### Elastic constant C44, density, elastic constant C13 and shear modulus computed for crystals that contain tellurium

Listed below are 11 crystals that contain tellurium together with their elastic constant C44, density, elastic constant C13 and shear modulus. All values were obtained from PET-OMat-S calculations performed in UPET.

```
crystal,structure,C44 (GPa),density (g/cm³),C13 (GPa),shear modulus (GPa)
HgSnTeS,P4/mmm,16,7.2,25.8,18.7
CuGeTe2,P4/mmm,15,6.9,23.9,21.4
HgCdTe2,P3m1,11,6.4,17.8,13.1
ZnAgAuGeTe4,I-4,22,6.3,35.9,16.2
MgCd2Te3,P3m1,11,4.9,23.4,12.4
Zn5TeSe2S2,I-4m2,37,4.8,45.0,27.7
Mg4ZnCd3Te8,R3m,11,4.6,22.6,12.8
Li2CrTe2,P-4m2,4,4.0,17.1,6.7
LiAlTe2,I-42d,20,3.9,24.0,13.4
Mg5TeSe4,I-4m2,20,3.3,36.0,14.5
Mg4CdTeS4,R3m,14,3.0,35.0,16.1
```

Crystals with a higher elastic constant C13 tend to have a higher elastic constant C44 as well, although the relation is not strict. Mg4CdTeS4 and LiAlTe2 run against the tendency: with an elastic constant C13 of 35.0 GPa against 24.0 GPa, Mg4CdTeS4 has the higher elastic constant C13, whereas its elastic constant C44, 14 GPa against 20 GPa, is lower.

Averaged over the 3 crystals that contain sulfur, the elastic constant C13 is 35.3 GPa, while the remaining crystals average 25.1 GPa. Zn5TeSe2S2 shows the highest elastic constant C13 in the set, 45.0 GPa, while Li2CrTe2 shows the lowest, 17.1 GPa.